In this section we compare 10 crystals of space group Fd-3m. With LDA in Quantum ESPRESSO, we calculate their density and mean nearest-neighbour distance, which the table lists. The mean atomic mass does not come from the calculations. It follows directly from the chemical formula.

```
crystal,mean atomic mass (u),density (g/cm³),mean nearest-neighbour distance (Å)
TaW,182,18.79,2.76
VW,117,13.93,2.63
TiW,116,12.60,2.71
NaAg3S2,68,6.27,2.49
RbW2O6,61,6.80,2.06
Co,59,9.25,2.37
RbMo2O6,41,4.70,2.05
RbNb2O6,41,4.35,2.10
RbCr2O6,32,4.29,1.93
Si3N4,20,4.09,1.79
```

TaW has the largest mean nearest-neighbour distance in the table (2.76 Å), and Si3N4 has the smallest mean nearest-neighbour distance (1.79 Å). As a rule, the table shows a larger mean nearest-neighbour distance for crystals whose mean atomic mass is higher.

The trend breaks for VW and TiW. Although the mean atomic mass of VW is higher (117 u, compared with 116 u for TiW), the mean nearest-neighbour distance of VW is smaller (2.63 Å, compared with 2.71 Å). Here only one element changes, each time to the one below it in the same group, and the mean nearest-neighbour distance grows every time (RbCr2O6 1.93 Å, RbMo2O6 2.05 Å, RbW2O6 2.06 Å).